### Crystals that contain hafnium compared by volume per atom and density

For 10 crystals that contain hafnium, the volume per atom and density were calculated with MACE-MPA-0, using MACE, and the results are collected in the following table. It should be kept in mind that the mean atomic mass is determined by the formula, not by the calculations.

```
crystal                    mean atomic mass (u)  volume per atom (Å³)  density (g/cm³)
SrHfS3 (cubic perovskite)                  72.5                 24.48             4.91
HfTa (C2/m)                               179.7                 20.16            14.80
HfVGe2O8 (C222)                            41.9                 11.97             5.81
HfTi5N6 (C2/m)                             41.8                  9.98             6.96
HfAl (Imma)                               102.7                 18.87             9.04
Hf2PbC (P6_3/mmc)                         144.0                 17.87            13.38
HfNbO4 (I4_1/amd)                          55.9                 10.79             8.61
HfSi4GeN8 (Pm)                             34.0                 11.89             4.74
ZrHf3C4 (Cmmm)                             84.3                 12.74            11.00
Hf3GeO8 (R3m)                              61.3                 28.06             3.63
```

Of the crystals listed, HfTa has the highest density, at 14.80 g/cm³, and Hf3GeO8 the lowest density, at 3.63 g/cm³. The table shows a broad tendency for the mean atomic mass to follow the density: where the density is higher, the mean atomic mass is usually higher too. HfTi5N6 departs from this tendency. Its density is higher than that of Hf3GeO8 (6.96 g/cm³ against 3.63 g/cm³), yet its mean atomic mass is lower (41.8 u against 61.3 u). The lower density of Hf3GeO8 relative to HfTi5N6, despite its heavier atoms, follows from its volume per atom of 28.06 Å³, compared with 9.98 Å³. Density being mean atomic mass over volume per atom, no further explanation is required. The 3 crystals that contain germanium have a mean density of 4.73 g/cm³, compared with 9.81 g/cm³ for the remainder.